Crystals that contain tin: calculated band gap, density of states near the Fermi level, minimum optical phonon frequency and mean nearest-neighbour distance

We computed the band gap, density of states near the Fermi level, minimum optical phonon frequency and mean nearest-neighbour distance of 9 crystals that contain tin with r2SCAN in the unnamed code. The values are listed below.

```
crystal   structure  band gap (eV)  DOS within 0.2 eV of the Fermi level (states/eV per atom)  min. optical phonon at Γ (cm⁻¹)  mean nearest-neighbour distance (Å)
Ge2SnPb        Pmm2           0.00                                                       0.15                            35.65                               2.6269
TaSnS2     P6_3/mmc           0.00                                                       0.30                            18.31                               2.5589
InPd2Sn      P4/mmm           0.00                                                       0.36                            29.88                               2.8397
Cu2Sn3        P-3m1           0.00                                                       0.38                            57.07                               2.6849
Co2Sn3Pb       Fmm2           0.00                                                       0.50                            87.75                               2.7230
Fe2IrSn       F-43m           0.00                                                       0.58                           162.73                               2.6649
NiAuSn       I4/mmm           0.00                                                       0.64                            62.90                               2.6783
CoAuSn       I4/mmm           0.00                                                       0.68                            71.90                               2.6552
Ni5Sn           R32           0.00                                                       1.26                           111.93                               2.5129
```

At the two ends of the range in minimum optical phonon frequency are Fe2IrSn, with 162.73 cm⁻¹, and TaSnS2, with 18.31 cm⁻¹. Looking down the table, one sees that the minimum optical phonon frequency mostly follows the density of states near the Fermi level: crystals with a higher density of states near the Fermi level usually have a higher minimum optical phonon frequency. The trend does not hold for NiAuSn and Co2Sn3Pb. Although NiAuSn has the higher density of states near the Fermi level of the two (0.64 states/eV per atom against 0.50 states/eV per atom), its minimum optical phonon frequency is lower than that of Co2Sn3Pb (62.90 cm⁻¹ against 87.75 cm⁻¹).